**Calculated mean nearest-neighbour distance, surface energy and minimum direct gap for films with (11-20) faces**

The table below lists the mean nearest-neighbour distance, surface energy and minimum direct gap of 14 films with (11-20) faces, all calculated with LDA in Quantum ESPRESSO 7.5.

| crystal | crystal structure | film | mean nearest-neighbour distance (Å) | surface energy (J/m²) | minimum direct gap (eV) |
|---|---|---|---|---|---|
| ScGaN2(11-20) | R-3m | 9.3 Å | 2.019 | 2.475 | 1.213 |
| AlGaO3(11-20) | R3c | 7.3 Å | 1.834 | 2.028 | 2.359 |
| LiGaO2(11-20) | R-3m | 7.2 Å | 1.903 | 1.909 | 2.610 |
| ScAlN2(11-20) | R3m | 6.5 Å | 1.880 | 1.739 | 2.046 |
| MgGaInO4(11-20) | R3m | 8.3 Å | 1.937 | 1.417 | 1.920 |
| LiAsO3(11-20) | R-3 | 7.2 Å | 1.807 | 1.293 | 2.744 |
| AlB3As2P2(11-20) | R3m | 8.5 Å | 1.998 | 1.252 | 0.768 |
| Al2Ga3As2P3(11-20) | R3m | 5.8 Å | 2.351 | 0.991 | 0.359 |
| ZnCdO2(11-20) | R3m | 5.0 Å | 1.920 | 0.989 | 1.022 |
| RbScO2(11-20) | R-3m | 6.4 Å | 2.180 | 0.983 | 2.736 |
| Sr2CaF6(11-20) | P-3m1 | 7.9 Å | 2.312 | 0.695 | 5.791 |
| MgZn3CdS5(11-20) | R3m | 7.7 Å | 2.280 | 0.570 | 2.407 |
| K2ICl(11-20) | R-3m | 9.1 Å | 3.064 | 0.275 | 3.635 |
| ZnHgTeSe(11-20) | R3m | 4.2 Å | 2.466 | 0.219 | 1.719 |

Taken as a whole, the entries with a larger mean nearest-neighbour distance show a lower surface energy in most cases. The trend does not hold for ScGaN2(11-20) and LiAsO3(11-20). Although the mean nearest-neighbour distance of ScGaN2(11-20) is larger (2.019 Å compared with 1.807 Å), its surface energy of 2.475 J/m² is higher than the 1.293 J/m² of LiAsO3(11-20). With mean nearest-neighbour distances of 2.019 Å and 1.998 Å, ScGaN2(11-20) and AlB3As2P2(11-20) are nearly alike in this respect, but their surface energies, 2.475 J/m² and 1.252 J/m², are clearly apart.